### Maximum zone-centre phonon frequency without LO shift, minimum optical phonon frequency and shear modulus across crystals that contain gold

For 7 crystals that contain gold we calculated the maximum zone-centre phonon frequency without LO shift, minimum optical phonon frequency and shear modulus with MACE-MPA-0 in MACE, and the results are gathered in the table below.

```
crystal     structure  max. phonon at Γ, no LO shift (cm⁻¹)  min. optical phonon at Γ (cm⁻¹)  shear modulus (GPa)
MgHf4Al6Au       C2/m                                 440.6                            64.75                82.24
AgAu2Pt          P2/m                                 158.3                            31.43                34.53
Au6PdPt        P4/mmm                                 148.5                            58.33                32.57
LaAuS2           Pnnm                                 329.2                            43.54                14.85
Mg2ZnAu3         R-3m                                 251.2                           -47.18                27.13
AlAuPt10P2       Pmmm                                 341.2                            51.08                56.99
In2AuSb2         Aea2                                 123.2                            26.11                 9.95
```

On the whole, the minimum optical phonon frequency follows the shear modulus: where the shear modulus is higher, the minimum optical phonon frequency tends to be higher too. The tendency does not hold for AgAu2Pt and Au6PdPt. Although the shear modulus of AgAu2Pt is higher (34.53 GPa against 32.57 GPa), its minimum optical phonon frequency is lower than that of Au6PdPt (31.43 cm⁻¹ against 58.33 cm⁻¹).

In the phonon table, frequencies are listed with a negative sign when they are imaginary, and any such entry means the structure is not stable in the form given here.